Computed effective hole mass, volume per atom and effective electron mass, crystals that contain sulfur

The table gives effective hole mass, volume per atom and effective electron mass for 9 crystals that contain sulfur, calculated with rev-vdW-DF2 in CP2K.

| crystal | hole mass (mₑ) | volume per atom (Å³) | electron mass (mₑ) |
|---|---|---|---|
| LiBS2 (I-42d) | 0.489 | 14.68 | 0.4 |
| WMo3S8 (Cmcm) | 0.736 | 17.87 | 0.7 |
| WMoS4 (P-6m2) | 0.723 | 17.89 | 0.6 |
| WS2 (R3m) | 0.660 | 17.92 | 0.6 |
| WMoSeS3 (P3m1) | 0.894 | 18.59 | 0.7 |
| AuCSN (R3m) | 0.555 | 21.08 | 0.5 |
| SiS2 (C222_1) | 1.767 | 23.54 | 1.1 |
| WMo3S12 (P4) | 0.811 | 24.14 | 0.4 |
| WMoTe3S (Pmc2_1) | 1.763 | 24.81 | 0.6 |

Of the crystals listed, WMoTe3S has the largest volume per atom (24.81 Å³). The smallest belongs to LiBS2 (14.68 Å³). A larger volume per atom tends to go with a larger effective hole mass, though not in every case. AuCSN and WMo3S8 are an exception. The volume per atom of AuCSN, 21.08 Å³, exceeds that of WMo3S8, 17.87 Å³, yet the effective hole mass of AuCSN is smaller: 0.555 mₑ against 0.736 mₑ. Not all of these crystals need be possible to make. Some of them exist only on paper, and calculations like these cannot tell which.